### Maximum atomic spin moment and band gap on the k-point mesh for a set of crystals that contain chromium

For 13 crystals that contain chromium, the maximum atomic spin moment and band gap on the k-point mesh given here were calculated with PBE+U, using VASP 6.6.1. Zero stands for any gap under 0.1 eV. While the other quantities are calculated, the mean atomic mass is fixed by the chemical formula.

```
crystal              mean atomic mass (u)  max. spin moment of an atom (μB)  gap on the k-point mesh (eV)
Cs4CrSbO5 (Cm)                         71                              2.88                          1.51
Cr2InMo4O17 (P-3m1)                    36                              2.08                          0.19
SrCr2As2O8 (P1)                        36                              3.74                          1.65
CsRb3Cr2F12 (P-4m2)                    40                              2.01                          1.93
Cr3InO6 (R3)                           37                              2.99                          2.57
CrCu2F5 (C2/c)                         34                              3.01                          0.00
BaCr4O9 (P-6c2)                        35                              2.96                          0.00
Cr3SnPbO9 (Cc)                         45                              2.93                          0.98
KCrGeO4 (P2_13)                        33                              2.85                          1.85
CrCoBi2O6 (P-1)                        62                              3.04                          0.89
Zn2CrNi3O8 (R-3m)                      35                              2.71                          0.00
Li2CrO2F (C2/m)                        19                              2.90                          3.45
CrTlO2F2 (P2_1/m)                      54                              1.28                          1.25
```

Comparing the band gap on the k-point mesh with the maximum atomic spin moment across the table reveals no evident trend. The 4 crystals that contain fluorine have a mean maximum atomic spin moment of 2.30 μB, against 2.91 μB for the remaining entries.